Formation energy and mean nearest-neighbour distance of crystals that contain hafnium from calculation

Listed below are 10 crystals that contain hafnium, each with its formation energy and mean nearest-neighbour distance as calculated with PET-MAD-S 1.6 in UPET 0.3.1.

| crystal | structure | formation energy (eV/atom) | mean nearest-neighbour distance (Å) |
|---|---|---|---|
| Hf3Ti2MoN6 | P-62m | −1.6772 | 2.18 |
| HfTaC2 | Pm | −0.9512 | 2.26 |
| SrHfBiSb | R3m | −0.8095 | 3.05 |
| ZrHf4TiN4 | Pm | −1.5738 | 2.24 |
| ZrHfIn3Au3 | Fmm2 | −0.3472 | 2.99 |
| ZrHfAl4 | F-43m | −0.5549 | 2.78 |
| ZrHfW2N4 | I-4m2 | −0.8270 | 2.19 |
| ZrHf2Nb2N5 | Imm2 | −1.6312 | 2.22 |
| Zr4HfN5 | Immm | −1.9682 | 2.28 |
| Hf4WSi5 | R-3m | −0.3753 | 2.61 |

- The mean nearest-neighbour distance ranges from 2.18 Å for Hf3Ti2MoN6 to 3.05 Å for SrHfBiSb.
- Crystals with a larger mean nearest-neighbour distance mostly have a higher formation energy as well.
- An exception appears with Zr4HfN5 and ZrHfW2N4. Although Zr4HfN5 has the larger mean nearest-neighbour distance (2.28 Å against 2.19 Å), its formation energy of −1.9682 eV/atom is lower than the −0.8270 eV/atom of ZrHfW2N4.
- In the comparison of SrHfBiSb with Hf4WSi5, the tendency is also broken. Here SrHfBiSb shows the larger mean nearest-neighbour distance, 3.05 Å as opposed to 2.61 Å, but a formation energy of −0.8095 eV/atom that is lower than the −0.3753 eV/atom of Hf4WSi5.
- Similar in mean nearest-neighbour distance (2.19 Å and 2.22 Å), the crystals ZrHfW2N4 and ZrHf2Nb2N5 nonetheless differ markedly in formation energy, at −0.8270 eV/atom and −1.6312 eV/atom.